### Effective electron mass, mean nearest-neighbour distance and Poisson's ratio in a set of crystals of space group Pm that contain sulfur

For 12 crystals of space group Pm that contain sulfur we calculated the effective electron mass, mean nearest-neighbour distance and Poisson's ratio with rVV10, using the unnamed plane-wave code, and the results are collected in the following table.

```
crystal     electron mass (mₑ)  mean nearest-neighbour distance (Å)  Poisson's ratio
InBiTeS2                   0.2                                2.766             0.32
ThSe2S                     0.4                                2.646             0.31
GeSnSeS                    0.3                                2.617             0.27
Th2Se3S3                   0.5                                2.594             0.30
Ge4TeSe2S                  0.2                                2.584             0.28
Ge4TeSeS2                  0.3                                2.532             0.28
Al4Si4Te3S                 0.5                                2.474             0.25
ZrTiSe3S3                  0.5                                2.427             0.26
As3PS6                     0.3                                2.311             0.30
Ag2C2SN2O                  0.8                                1.485             0.40
Au2C2SN2O                  0.8                                1.464             0.36
Cu2C2SN2O                  0.9                                1.421             0.35
```

Of the crystals in the table, InBiTeS2 has the largest mean nearest-neighbour distance, at 2.766 Å, and Cu2C2SN2O has the smallest mean nearest-neighbour distance, at 1.421 Å. The effective electron mass and the mean nearest-neighbour distance mostly move in opposite directions here. The tendency does not hold everywhere. Compare Th2Se3S3 and As3PS6: the effective electron mass is 0.5 mₑ for Th2Se3S3 and 0.3 mₑ for As3PS6, while the mean nearest-neighbour distance is 2.594 Å for Th2Se3S3 and 2.311 Å for As3PS6, so the mean nearest-neighbour distance of Th2Se3S3 is larger. Replacing one element by heavier members of its group, Cu2C2SN2O 1.421 Å, Ag2C2SN2O 1.485 Å, Au2C2SN2O 1.464 Å, does not shift the mean nearest-neighbour distance the same way at every step.